## Crystals that contain aluminium: calculated band gaps

For 10 crystals that contain aluminium, we calculated the band gaps with SCAN, using VASP, and the results are collected in the table below. All structures had previously been relaxed with PBEsol, a different method from the one used for the properties. No calculation is needed for the mean atomic mass, which follows from the formula of each crystal. Calculations of this kind do not show whether all of these crystals can be made, and some of them exist only on paper.

```
crystal,structure,mean atomic mass (u),band gap (eV)
AlInAs2,P4/mmm,72.91,0.000
Cr4AlGaC2,P-6m2,41.09,0.000
AlGa3In2Sb3As3,P1,87.99,0.000
AlCoNiCu,P4mm,52.04,0.000
Ti3VAl6Ni2,P2/m,39.49,0.000
Al4Ga4PN7,Cm,32.24,0.148
InAlSb2,Pmn2_1,96.33,0.630
YAl2GaO6,Cm,30.86,3.819
Sc2AlGaO6,R3,28.26,5.434
AlF3,R-3c,20.99,8.729
```

Crystals with a higher mean atomic mass tend to have a smaller band gap. The trend does not hold for InAlSb2 and Cr4AlGaC2. Although the mean atomic mass of InAlSb2, 96.33 u, is higher than that of Cr4AlGaC2, 41.09 u, its band gap is larger, at 0.630 eV against 0.000 eV.